The following table holds calculated values. It gives the minimum direct gaps for 10 crystals that contain oxygen. The calculations used SCAN in GPAW 26.7.0. The crystal structures had been relaxed beforehand with a different method, r2SCAN. The mean atomic mass is fixed by the composition. It was not calculated.

| crystal | structure | mean atomic mass (u) | minimum direct gap (eV) |
|---|---|---|---|
| TaHO2 | P4/mmm | 53 | 1.91 |
| ZnCdSn2O6 | R3 | 51 | 1.93 |
| RbHf2GaO6 | P4/mmm | 61 | 2.24 |
| HfPbO3 | cubic perovskite | 87 | 2.80 |
| Zn2Al3GaO8 | Cm | 29 | 2.86 |
| TaO2F | P4/mmm | 58 | 2.93 |
| KTaO3 | cubic perovskite | 54 | 3.22 |
| LuYO3 | P6_3/mmc | 62 | 3.45 |
| KNbO3 | R3m | 36 | 3.74 |
| NaLaZrHfO6 | I-4 | 53 | 4.43 |

No crystal in the table has a minimum direct gap above that of NaLaZrHfO6, which is 4.43 eV. None has a minimum direct gap below that of TaHO2, which is 1.91 eV. No clear link between the mean atomic mass and the minimum direct gap appears in this table.

Not every crystal here has necessarily been made. The calculations cannot tell us which ones can be. Some exist only on paper.